## Density and lattice parameter a of crystals of the Cu3Au type

For 9 crystals of the Cu3Au type I have put together the density and lattice parameter a below. None of these numbers are measured. They come from MACE-MPA-0 calculations run in MACE. The mean atomic mass is not a result of the calculations. It follows directly from the formula.

```
crystal	mean atomic mass (u)	density (g/cm³)	a (Å)
Fe3Ge	60.0	8.17	3.6545
MnCu3	61.4	8.03	3.7038
Rh3Ru	102.5	12.07	3.8344
Ir3W	190.1	21.52	3.8860
GaPt3	163.7	17.74	3.9430
Li3As	23.9	2.55	3.9642
AuPd3	129.1	13.34	4.0053
Zr3Al	75.2	5.95	4.3789
Cd3Pb	136.1	8.84	4.6773
```

Of the crystals in the table, Ir3W has the highest density (21.52 g/cm³) and Li3As the lowest density (2.55 g/cm³). The mean atomic mass and the density mostly move together in this table, with a higher mean atomic mass usually meaning a higher density. An example that does not fit is Zr3Al, whose mean atomic mass of 75.2 u is higher than the 60.0 u of Fe3Ge, while its density, at 5.95 g/cm³, is lower than the 8.17 g/cm³ of Fe3Ge. The reason Zr3Al ends up less dense than Fe3Ge, despite heavier atoms, is the room each atom occupies. In Zr3Al it is 20.992 Å³ per atom, in Fe3Ge only 12.202 Å³. Density is simply mean atomic mass over volume per atom, and here the volume wins.